Distance to the site's neighbours and change in volume per atom of point defects in crystals that contain germanium

Table 1 lists the distance to the site's neighbours and change in volume per atom of 6 point defects in crystals that contain germanium. I calculated all values with r2SCAN+rVV10 in VASP.

\begin{tabular}{lrrrr}
\hline
crystal & crystal structure & defect & mean distance to neighbours (Å) & change in volume (\%) \\
\hline
Ge & diamond & Sn-doped, cell of 32 atoms & 2.594 & 1.5 \\
ScGe2SbTe5 & P3m1 & 5\% Cl & 3.035 & 0.1 \\
GeSb2Te4 & R3m & Rh-doped, cell of 49 atoms & 2.709 & -2.0 \\
SiGe3 & P3m1 & 16.7\% As & 2.463 & 1.9 \\
Ge3F8 & P2\_1/c & 16.7\% P & 1.621 & 3.1 \\
GeSb2Te2Se2 & R3m & S-doped, cell of 28 atoms & 2.971 & -0.6 \\
\hline
\end{tabular}

Crystals with a larger change in volume per atom tend to have a smaller distance to the site's neighbours, although the trend is not strict. This does not hold for ScGe2SbTe5 with 5% Cl and Rh-doped GeSb2Te4. Although ScGe2SbTe5 with 5% Cl has the larger change in volume per atom (0.1 % against -2.0 %), its distance to the site's neighbours (3.035 Å) is larger than that of Rh-doped GeSb2Te4 (2.709 Å). Averaged over the 3 crystals that contain tellurium, the change in volume per atom is -0.8 %. For the other crystals the mean is 2.2 %.